# Computed work function, surface energy and mean nearest-neighbour distance of films with (010) faces that contain germanium

Below are the work function, surface energy and mean nearest-neighbour distance of 15 films with (010) faces that contain germanium, all calculated with PBE in the unnamed plane-wave code.

```
crystal           crystal structure    film  work function (eV)  surface energy (J/m²)  mean nearest-neighbour distance (Å)
Cu2GeSe3(010)                    Cc   6.0 Å               5.186                   0.29                                2.398
Si2Ge3Sn2C(010)                  Cm   5.8 Å               4.400                   0.40                                2.238
SiGe2Pb(010)                     Cm   8.4 Å               4.558                   0.65                                2.523
Si3Ge4Sn2C(010)                  Cm   5.8 Å               4.437                   0.66                                2.278
Si5GeC2(010)                     Cm   3.5 Å               4.768                   0.93                                1.902
NiPdSiGe(010)                P2_1/m   3.4 Å               4.615                   1.04                                2.283
TiNiGe2(010)                 Pmn2_1  11.8 Å               3.989                   1.05                                2.488
NiGe(010)                      Pnma   5.2 Å               4.443                   1.37                                2.331
Pd2SiGe(010)                 Pmc2_1   6.3 Å               4.287                   1.42                                2.456
ZrWSi2Ge2(010)                 Amm2   9.5 Å               3.902                   1.45                                2.645
Ti2SiGe(010)                   C2/m   7.3 Å               4.098                   1.60                                2.634
WMoSi2Ge2(010)                 Amm2   9.3 Å               4.319                   1.87                                2.557
Ti3CoPd2Ge3(010)               Amm2  11.5 Å               3.888                   1.88                                2.514
WMoSi3Ge(010)                  Amm2   9.2 Å               4.312                   2.04                                2.546
W2Si3Ge(010)                   Amm2  11.5 Å               4.341                   2.09                                2.559
```

Crystals with a larger mean nearest-neighbour distance mostly have a higher surface energy as well, though not in every case. Compare SiGe2Pb(010) with NiGe(010). The mean nearest-neighbour distance of SiGe2Pb(010) is larger (2.523 Å against 2.331 Å), and still its surface energy of 0.65 J/m² is lower than that of NiGe(010), which is 1.37 J/m². For SiGe2Pb(010) and Ti3CoPd2Ge3(010), a similar mean nearest-neighbour distance (2.523 Å, 2.514 Å) goes with a clearly different surface energy (0.65 J/m², 1.88 J/m²).